Crystals of space group P6/mmm with their calculated volume per atom and density

This table gives calculated volume per atom and density for 7 crystals of space group P6/mmm. The method is PET-OMAD-S, and the calculations were done in UPET 0.3.1. The mean atomic mass is not a calculated result. It follows from the chemical formula.

| crystal | volume per atom (Å³) | density (g/cm³) | mean atomic mass (u) |
|---|---|---|---|
| InBi2 | 29.892 | 9.866 | 177.6 |
| SrPt5 | 18.276 | 16.098 | 177.2 |
| YNi4B | 11.979 | 7.728 | 55.7 |
| NbGa2 | 15.683 | 8.200 | 77.5 |
| TaB2 | 9.035 | 12.410 | 67.5 |
| LaMg3Si2 | 21.465 | 3.455 | 44.7 |
| LaH2F | 17.119 | 3.878 | 40.0 |

Among these crystals, SrPt5 has the highest density (16.098 g/cm³) and LaMg3Si2 the lowest density (3.455 g/cm³). Crystals with a higher mean atomic mass tend to have a higher density as well.

InBi2 and SrPt5 go against this. Although InBi2 has the higher mean atomic mass of the two (177.6 u and 177.2 u), its density of 9.866 g/cm³ is lower than the 16.098 g/cm³ of SrPt5. The lower density of InBi2 comes from the space its atoms occupy. They need 29.892 Å³ each, compared with 18.276 Å³ for SrPt5, and this outweighs their greater mass. The mean atomic mass alone does not settle the density. InBi2 and SrPt5 are close in mean atomic mass (177.6 u, 177.2 u) yet differ clearly in density (9.866 g/cm³, 16.098 g/cm³).